**Films that contain oxygen: mean nearest-neighbour distance and surface energy**

Below are the mean nearest-neighbour distance and surface energy of 7 films that contain oxygen. They were calculated with MACE, using MACE-MPA-0+D3(BJ).

| crystal | crystal structure | film | mean nearest-neighbour distance (Å) | surface energy (J/m²) |
|---|---|---|---|---|
| Li2O(111) | antifluorite | 13.4 Å | 1.97 | 0.938 |
| LaTaO4(010) | C2/c | 5.7 Å | 1.95 | 1.307 |
| ZnO(110) | zinc blende | 6.4 Å | 1.93 | 1.244 |
| LiTaO3(11-20) | R3c | 10.3 Å | 1.90 | 1.537 |
| GeO2(0001) | P3_221 | 7.6 Å | 1.77 | 1.109 |
| HfSiO4(110) | I4_1/amd | 7.0 Å | 1.73 | 1.577 |
| SiO2(0001) | P3_221 | 9.1 Å | 1.60 | 2.400 |

The calculated mean nearest-neighbour distance was largest for Li2O(111) (1.97 Å) and smallest for SiO2(0001) (1.60 Å). A larger mean nearest-neighbour distance generally went together with a lower surface energy. LaTaO4(010) and GeO2(0001) did not follow this tendency. LaTaO4(010) had the larger mean nearest-neighbour distance of the two (1.95 Å against 1.77 Å), but its surface energy of 1.307 J/m² was higher than the 1.109 J/m² of GeO2(0001).